The table lists band gaps for 10 crystals that contain aluminium, calculated at the PBEsol+D3(BJ) level with PySCF 2.15.1. All crystal structures are those relaxed with LDA before the present runs. The mean atomic mass is not a calculated result but follows from the formula.

\begin{tabular}{lrrr}
\hline
crystal & structure & mean atomic mass (u) & band gap (eV) \\
\hline
AlN & wurtzite & 20.5 & 4.4 \\
Al3InN4 & Pm-3m & 31.5 & 2.0 \\
AlP & wurtzite & 29.0 & 1.8 \\
Al3AsP2 & Imm2 & 36.3 & 1.3 \\
Al3In3SbP5 & Cm & 58.5 & 1.3 \\
AlInP2 & R3m & 50.9 & 1.2 \\
AlSb & wurtzite & 74.4 & 1.0 \\
AlInSbP & Cm & 73.6 & 0.9 \\
InAlSb2 & R3m & 96.3 & 0.6 \\
Al3In3Sb5P & Cm & 88.8 & 0.6 \\
\hline
\end{tabular}

As a rule, though not strictly, the band gap falls as the mean atomic mass rises in this table. Compare Al3InN4 with AlP: the mean atomic mass is 31.5 u against 29.0 u, while the band gap is 2.0 eV against 1.8 eV, so the band gap of Al3InN4 is larger despite its higher mean atomic mass.

Band gaps calculated with PBEsol+D3(BJ) are usually smaller than measured ones. Calculations of this kind do not show whether all of these crystals can be made. Some of them exist only on paper.